Computed ionisation energy, electron affinity and band gap for films with (001) faces

This entry collects 12 films with (001) faces. For each one I list the ionisation energy, electron affinity and band gap, calculated in GPAW at the PBE0@PBE level. The crystal structures had been relaxed with r2SCAN before these calculations.

| crystal | crystal structure | film | ionisation energy (eV) | electron affinity (eV) | band gap (eV) |
|---|---|---|---|---|---|
| MgO(001) | rock salt | 12.6 Å | 6.89 | 1.0 | 5.93 |
| C(001) | Ia-3 | 6.7 Å, H-capped | 4.59 | 0.5 | 4.12 |
| SiO2(001) | C2/c | 3.4 Å | 10.13 | 2.6 | 7.50 |
| CsClO4(001) | F-43m | 16.2 Å | 8.77 | 0.7 | 8.08 |
| KHgS(001) | C2/m | 7.1 Å | 3.89 | 1.4 | 2.45 |
| TaNO(001) | C2/m | 6.4 Å | 7.19 | 3.2 | 3.99 |
| NaIO4(001) | I4_1/a | 11.7 Å | 9.94 | 4.9 | 5.07 |
| HfMoN2O2(001) | C2/m | 13.0 Å | 8.15 | 5.0 | 3.16 |
| Ge(001) | diamond | 7.1 Å, H-capped | 5.67 | 2.6 | 3.06 |
| YNbO4(001) | P2/c | 10.5 Å | 8.76 | 2.5 | 6.28 |
| HfO2(001) | Pbca | 10.1 Å | 8.82 | 2.6 | 6.20 |
| HfSnO4(001) | P2_1/c | 5.3 Å | 8.51 | 3.5 | 5.00 |

Crystals with a higher ionisation energy mostly have a larger band gap as well, though not in every case. One exception is NaIO4(001): its ionisation energy is higher than that of YNbO4(001) (9.94 eV against 8.76 eV), yet its band gap is smaller (5.07 eV against 6.28 eV). Averaged over the 9 crystals that contain oxygen, the ionisation energy is 8.57 eV. For the rest it is 4.72 eV.